Calculated density and maximum atomic spin moment for crystals that contain titanium

The density and maximum atomic spin moment shown for the following 9 crystals that contain titanium were obtained by calculation, with r2SCAN as the method and VASP as the code.

| crystal | density (g/cm³) | max. spin moment of an atom (μB) |
|---|---|---|
| TiAl (WC type) | 3.765 | 0.42 |
| TiFe2O4 (spinel) | 4.917 | 3.65 |
| TiMn2Ga5 (I4/mmm) | 7.207 | 3.21 |
| TiCr2Ga5 (I4/mmm) | 6.854 | 3.45 |
| TiFeCu2Se4 (I-42m) | 5.177 | 3.46 |
| TiNbCo4 (F-43m) | 8.252 | 1.45 |
| HfTi2VO8 (C222) | 5.270 | 0.94 |
| TiCoO3 (R-3) | 5.034 | 2.66 |
| TiCrCN (Cm) | 5.552 | 2.45 |

The highest density in the table belongs to TiNbCo4, at 8.252 g/cm³, and the lowest to TiAl, at 3.765 g/cm³. Knowing the density of a crystal here says little about its maximum atomic spin moment. For TiFeCu2Se4 and HfTi2VO8, the density is almost the same (5.177 g/cm³ against 5.270 g/cm³), whereas the maximum atomic spin moment differs clearly (3.46 μB against 0.94 μB).